For 14 crystals that contain selenium, the formation energy and mean nearest-neighbour distance were calculated with SCAN+rVV10 using VASP 6.6.1, and the results are collected in the following table. Derived from the formula alone, the mean atomic mass is not a calculated result.

<table>
<tr><th>crystal</th><th>formation energy (eV/atom)</th><th>mean nearest-neighbour distance (Å)</th><th>mean atomic mass (u)</th></tr>
<tr><td>HfSe2 (R-3m)</td><td>-1.46</td><td>2.6580</td><td>112.1</td></tr>
<tr><td>ZrTiSe3S3 (Pm)</td><td>-1.20</td><td>2.3926</td><td>59.0</td></tr>
<tr><td>MgCd2SeS2 (Imm2)</td><td>-1.02</td><td>2.4840</td><td>65.4</td></tr>
<tr><td>Be2TeSe (I-42d)</td><td>-0.66</td><td>2.2930</td><td>56.1</td></tr>
<tr><td>Al3CuAs2Se2 (P-4m2)</td><td>-0.64</td><td>2.4215</td><td>56.5</td></tr>
<tr><td>TiSe5 (Cmcm)</td><td>-0.64</td><td>2.4959</td><td>73.8</td></tr>
<tr><td>Zn3HgSe4 (P-4m2)</td><td>-0.60</td><td>2.4692</td><td>89.1</td></tr>
<tr><td>CdSe (rock salt)</td><td>-0.58</td><td>2.8329</td><td>95.7</td></tr>
<tr><td>CdSe (P6_3/mmc)</td><td>-0.57</td><td>2.6419</td><td>95.7</td></tr>
<tr><td>CdPbSe2 (P4/mmm)</td><td>-0.52</td><td>2.9560</td><td>119.4</td></tr>
<tr><td>MgAu2SiSe3S (Cm)</td><td>-0.47</td><td>2.2995</td><td>89.4</td></tr>
<tr><td>CdSnSe2 (P4/mmm)</td><td>-0.46</td><td>2.9108</td><td>97.3</td></tr>
<tr><td>InBiSe3 (R3m)</td><td>-0.45</td><td>2.7875</td><td>112.1</td></tr>
<tr><td>Bi2TeSe2 (Cm)</td><td>-0.24</td><td>2.9307</td><td>140.7</td></tr>
</table>

A tendency can be seen for the mean nearest-neighbour distance to be larger in crystals whose mean atomic mass is higher. An exception to the tendency is found in MgAu2SiSe3S and MgCd2SeS2, where the mean atomic mass is higher for MgAu2SiSe3S (89.4 u versus 65.4 u) while the mean nearest-neighbour distance of MgAu2SiSe3S is smaller (2.2995 Å versus 2.4840 Å). Among these crystals, the largest mean nearest-neighbour distance belongs to CdPbSe2 (2.9560 Å) and the smallest mean nearest-neighbour distance to Be2TeSe (2.2930 Å). Whether all of these crystals can actually be made is not shown by calculations of this kind, and some of them exist only on paper.